Below you will find 7 point defects in crystals that contain chlorine, each with its maximum atomic spin moment and gap between filled and empty levels. These numbers were calculated, not measured: the method is LDA, and the program is SIESTA. A different method, PBE+D3(BJ), was used earlier to relax the crystal structures.

| crystal | crystal structure | defect | max. spin moment of an atom (μB) | gap between filled and empty levels (eV) |
|---|---|---|---|---|
| MgCl2 | CdI2 type | Ag-doped, cell of 27 atoms | 0.32 | 0.00 |
| HfTiCl8 | P2 | Cl vacancy (site 3 of 4), cell of 29 atoms | 0.79 | 0.04 |
| ZrHfN2Cl2 | R3m | Zr vacancy, cell of 23 atoms | 0.43 | 0.08 |
| HfNCl | R-3m | Hf vacancy, +1.6% biaxial strain in the (0001) plane, cell of 23 atoms | 0.39 | 0.14 |
| CaMgCl4 | C2/m | Se-doped, cell of 36 atoms | 0.70 | 0.26 |
| HfCl4 | P2/c | Cl vacancy (1-fold site), cell of 29 atoms | 0.39 | 0.34 |
| Mg3Cl5F | P3m1 | Cl interstitial, cell of 37 atoms | 0.49 | 0.59 |

For this set of crystals, there is no clear link between the gap between filled and empty levels and the maximum atomic spin moment.